# Films with (10-10) faces: mean nearest-neighbour distance and surface energy

Calculations with CHGNet 0.3.0, carried out in the chgnet package, provide the mean nearest-neighbour distance and surface energy of the 11 films with (10-10) faces listed in the table below.

| crystal | crystal structure | film | mean nearest-neighbour distance (Å) | surface energy (J/m²) |
|---|---|---|---|---|
| HfN(10-10) | NiAs type | 8.1 Å | 2.22 | 1.03 |
| GaN(10-10) | wurtzite | 11.2 Å | 1.92 | 1.01 |
| ZrN(10-10) | NiAs type | 11.0 Å | 2.26 | 0.95 |
| TiPdGe(10-10) | P-62m | 18.9 Å | 2.57 | 0.86 |
| CrAg2O2(10-10) | P-3m1 | 10.1 Å | 2.08 | 0.72 |
| Ti(10-10) | hcp | 15.1 Å | 2.77 | 0.67 |
| Zn(10-10) | hcp | 9.1 Å | 2.66 | 0.36 |
| ZnSe(10-10) | wurtzite | 14.0 Å | 2.45 | 0.28 |
| MgCd5SeS5(10-10) | P31m | 18.6 Å | 2.53 | 0.20 |
| PdTe2(10-10) | CdI2 type | 14.1 Å | 2.70 | 0.16 |
| MnPdTe2(10-10) | P-3m1 | 14.3 Å | 2.79 | 0.13 |

The surface energy and the mean nearest-neighbour distance tend to move in opposite directions: crystals with a higher surface energy mostly show a smaller mean nearest-neighbour distance. The tendency does not hold for Ti(10-10) and MgCd5SeS5(10-10). The surface energy is 0.67 J/m² for Ti(10-10) and 0.20 J/m² for MgCd5SeS5(10-10), but the mean nearest-neighbour distance of Ti(10-10), 2.77 Å, is larger than the 2.53 Å of MgCd5SeS5(10-10). Among the 3 crystals that contain nitrogen, the surface energy averages 1.00 J/m², whereas the remaining crystals average 0.42 J/m².